# Crystals of space group P-3m1: density and volume per atom

The table lists density and volume per atom for 11 crystals of space group P-3m1, calculated with SevenNet-0 in SevenNet. The mean atomic mass depends only on the formula of a crystal and is therefore not part of the calculated results.

| crystal | mean atomic mass (u) | density (g/cm³) | volume per atom (Å³) |
|---|---|---|---|
| HfTiO4 | 48.39 | 2.933 | 27.4 |
| TaNb2C3 | 67.13 | 9.794 | 11.4 |
| CoNiAs2 | 66.87 | 7.877 | 14.1 |
| Sc2BN3 | 23.79 | 4.455 | 8.9 |
| Al6CoNi2 | 37.58 | 4.185 | 14.9 |
| GaMo4P2C | 65.94 | 7.717 | 14.2 |
| NbMnP2 | 52.45 | 5.832 | 14.9 |
| ZrMo3N4 | 54.39 | 8.484 | 10.6 |
| YSc2N3 | 36.81 | 4.838 | 12.6 |
| MnFe2Ni9 | 57.91 | 8.645 | 11.1 |
| NiCuSn2 | 89.91 | 8.134 | 18.4 |

- The density ranges from 2.933 g/cm³ for HfTiO4 to 9.794 g/cm³ for TaNb2C3.
- On the whole, mean atomic mass and density rise together in this table: where the mean atomic mass is higher, the density is mostly higher too.
- A departure from this pattern is seen for HfTiO4 and Sc2BN3. Their mean atomic masses are 48.39 u and 23.79 u, so HfTiO4 has the higher mean atomic mass, but the densities are 2.933 g/cm³ and 4.455 g/cm³, so the density of HfTiO4 is lower.
- Each atom in HfTiO4 occupies more volume than in Sc2BN3, 27.4 Å³ against 8.9 Å³. Since density is the mean atomic mass divided by this volume, the larger volume makes HfTiO4 the less dense of the two despite its heavier atoms.
- Here, too, the tendency does not hold. For CoNiAs2, the mean atomic mass is higher than for ZrMo3N4 (66.87 u and 54.39 u), whereas the density is lower (7.877 g/cm³ and 8.484 g/cm³).
- The lower density of CoNiAs2 compared with ZrMo3N4 comes entirely from the space its atoms occupy. Its volume per atom is 14.1 Å³, while that of ZrMo3N4 is 10.6 Å³, and this difference is large enough to offset the heavier atoms of CoNiAs2.